**A table of density and volume per atom for crystals that contain carbon**

Collected here are 12 crystals that contain carbon together with their density and volume per atom, as calculated in UPET with PET-OMat-S+D3(BJ). The mean atomic mass listed here follows from the formula and is not an outcome of the calculations.

```json
[
  {"crystal": "MgB2C2 (P-3m1)", "density (g/cm³)": 3.210, "mean atomic mass (u)": 14.0, "volume per atom (Å³)": 7.237},
  {"crystal": "Si4SnC5 (R3m)", "density (g/cm³)": 4.261, "mean atomic mass (u)": 29.1, "volume per atom (Å³)": 11.344},
  {"crystal": "Na2CO3 (C2/m)", "density (g/cm³)": 2.573, "mean atomic mass (u)": 17.7, "volume per atom (Å³)": 11.400},
  {"crystal": "H4SeC7 (Pbca)", "density (g/cm³)": 2.019, "mean atomic mass (u)": 13.9, "volume per atom (Å³)": 11.453},
  {"crystal": "CO2 (Cmce)", "density (g/cm³)": 1.599, "mean atomic mass (u)": 14.7, "volume per atom (Å³)": 15.237},
  {"crystal": "CO2 (Pa-3)", "density (g/cm³)": 1.592, "mean atomic mass (u)": 14.7, "volume per atom (Å³)": 15.299},
  {"crystal": "CO2 (Pnma)", "density (g/cm³)": 1.585, "mean atomic mass (u)": 14.7, "volume per atom (Å³)": 15.372},
  {"crystal": "SnC3 (P-6m2)", "density (g/cm³)": 4.143, "mean atomic mass (u)": 38.7, "volume per atom (Å³)": 15.506},
  {"crystal": "As2H2C9S2Cl2 (P-1)", "density (g/cm³)": 2.479, "mean atomic mass (u)": 23.2, "volume per atom (Å³)": 15.560},
  {"crystal": "HfC (zinc blende)", "density (g/cm³)": 10.109, "mean atomic mass (u)": 95.3, "volume per atom (Å³)": 15.646},
  {"crystal": "ZrC (zinc blende)", "density (g/cm³)": 5.314, "mean atomic mass (u)": 51.6, "volume per atom (Å³)": 16.131},
  {"crystal": "Sn2Se6C (C222)", "density (g/cm³)": 3.979, "mean atomic mass (u)": 80.4, "volume per atom (Å³)": 33.533}
]
```

The mean atomic mass and the volume per atom largely go together: a higher mean atomic mass usually comes with a larger volume per atom. Not every pair fits, however. Compared with CO2 (Pa-3), Si4SnC5 has the higher mean atomic mass, 29.1 u against 14.7 u, and still its volume per atom of 11.344 Å³ is smaller than the 15.299 Å³ of CO2 (Pa-3). The same departure appears when Na2CO3 is set against CO2 (Cmce), since Na2CO3 has the higher mean atomic mass of the two (17.7 u versus 14.7 u) while its volume per atom is smaller, at 11.400 Å³ as opposed to 15.237 Å³.